# Computed net spin moment per atom and mean nearest-neighbour distance of selected crystals of three elements

For 12 crystals of three elements, the net spin moment per atom and mean nearest-neighbour distance were calculated in SIESTA 5.4.2 with BLYP. The results are tabulated here.

```
crystal	structure	net moment per atom (μB)	mean nearest-neighbour distance (Å)
CrFe3O6	R3	0.200	1.9500
CoAgO2	P4/mmm	0.788	2.2345
Mn3CrO6	R3	0.300	1.9677
CaCoO2	P4/mmm	0.518	2.0852
TiTaO4	Cmmm	0.107	2.0320
NbVO4	Cmmm	0.317	2.0221
Cu3RhN	Pm-3m	0.068	2.1275
TiVO4	Cmmm	0.166	1.9535
InCuF4	Cmmm	0.026	2.1852
V2CuO6	C2/m	0.111	1.7604
HfVO4	Cmmm	0.167	1.9918
SrCoO2	P4/mmm	0.527	2.1374
```

For CoAgO2 the net spin moment per atom is 0.788 μB, the largest net spin moment per atom listed. For InCuF4 it is 0.026 μB, the smallest net spin moment per atom listed. Across these crystals, the mean nearest-neighbour distance does not follow the net spin moment per atom in any clear way. The mean net spin moment per atom is 0.611 μB among the 3 crystals that contain cobalt and 0.162 μB among the others.